### Crystals of space group R3 that contain nitrogen: effective hole mass, effective electron mass and band gap

Calculated effective hole mass, effective electron mass and band gap of 6 crystals of space group R3 that contain nitrogen (PBE, VASP 6.6.1). Structures were relaxed beforehand with PBEsol.

```json
[
  {"crystal": "Zr3Si3N8", "hole mass (mₑ)": 1.54, "electron mass (mₑ)": 1.1, "band gap (eV)": 2.499},
  {"crystal": "Hf3Si3N8", "hole mass (mₑ)": 1.59, "electron mass (mₑ)": 1.0, "band gap (eV)": 2.807},
  {"crystal": "Hf3Ge3N8", "hole mass (mₑ)": 1.46, "electron mass (mₑ)": 0.3, "band gap (eV)": 1.310},
  {"crystal": "ScGa5N6", "hole mass (mₑ)": 0.55, "electron mass (mₑ)": 0.2, "band gap (eV)": 2.252},
  {"crystal": "AlGa5N6", "hole mass (mₑ)": 0.48, "electron mass (mₑ)": 0.2, "band gap (eV)": 2.300},
  {"crystal": "Ga5InN6", "hole mass (mₑ)": 0.39, "electron mass (mₑ)": 0.1, "band gap (eV)": 1.401}
]
```

Crystals with a larger effective hole mass mostly have a larger effective electron mass. Hf3Si3N8 is an exception: its effective hole mass is larger than that of Zr3Si3N8 (1.59 mₑ against 1.54 mₑ), yet its effective electron mass is smaller (1.0 mₑ against 1.1 mₑ). For the 3 crystals that contain gallium, the effective electron mass averages 0.2 mₑ. The remaining crystals average 0.8 mₑ.